### Calculated effective hole masses of crystals that contain antimony

For this numerical experiment the effective hole masses of 6 crystals that contain antimony were calculated with PBEsol+D3, using GPAW, and the results are collected in the following table. Before these calculations, the crystal structures had been relaxed with PBEsol. The mean atomic mass in the table is not a result of the calculations but follows directly from the chemical formula.

```
crystal      structure  hole mass (mₑ)  mean atomic mass (u)
Al3GaBi2SbP         Cm            0.07                 90.17
Al4Bi2SbP        I-42m            0.12                 84.83
CaMg2Sb2         P-3m1            0.21                 66.44
Al2SbAs            R3m            0.19                 62.66
Al3SbAsP        C222_1            0.24                 51.43
Al6SbAs4P           Cm            0.24                 51.19
```

Splitting the table into the 3 crystals that contain arsenic and the rest, we obtain mean effective hole mass values of 0.22 mₑ and 0.13 mₑ, respectively. The mean atomic mass and the effective hole mass broadly move in opposite directions, so that crystals whose mean atomic mass is higher usually have a smaller effective hole mass. An exception to the trend appears when CaMg2Sb2 is compared with Al2SbAs. The mean atomic mass of CaMg2Sb2, 66.44 u, is higher than that of Al2SbAs, 62.66 u, and still its effective hole mass is larger, 0.21 mₑ against 0.19 mₑ.